Results for crystals of space group Pm: band gap and effective hole mass

Below are 8 crystals of space group Pm with their band gap and effective hole mass. All values were calculated with PBE using Quantum ESPRESSO 7.5.

```json
[
  {"crystal": "BeCd2HgTe4", "band gap (eV)": 0.56, "hole mass (mₑ)": 0.1},
  {"crystal": "BeCd2HgSe4", "band gap (eV)": 0.44, "hole mass (mₑ)": 0.2},
  {"crystal": "Cd2Pb2Te2SeS", "band gap (eV)": 0.32, "hole mass (mₑ)": 0.2},
  {"crystal": "Ga3InP4", "band gap (eV)": 0.90, "hole mass (mₑ)": 0.2},
  {"crystal": "ScGa3In4N8", "band gap (eV)": 0.52, "hole mass (mₑ)": 0.3},
  {"crystal": "BeCd2HgS4", "band gap (eV)": 0.97, "hole mass (mₑ)": 0.3},
  {"crystal": "Li8H6BrClO6", "band gap (eV)": 4.63, "hole mass (mₑ)": 3.4},
  {"crystal": "ZrTi3O8", "band gap (eV)": 2.85, "hole mass (mₑ)": 4.5}
]
```

- The largest effective hole mass in the table belongs to ZrTi3O8, at 4.5 mₑ, and the smallest effective hole mass belongs to BeCd2HgTe4, at 0.1 mₑ.
- There is a general tendency here: the band gap is mostly larger where the effective hole mass is larger.
- BeCd2HgSe4 and BeCd2HgTe4 go against the trend. With 0.2 mₑ against 0.1 mₑ, BeCd2HgSe4 has the larger effective hole mass, yet its band gap of 0.44 eV is smaller than the 0.56 eV of BeCd2HgTe4.
- Here the effective hole mass falls steadily as one element moves down its group: BeCd2HgS4 0.3 mₑ, BeCd2HgSe4 0.2 mₑ, BeCd2HgTe4 0.1 mₑ.
- For the 4 crystals that contain cadmium, the mean effective hole mass comes to 0.2 mₑ. The remaining crystals average 2.1 mₑ.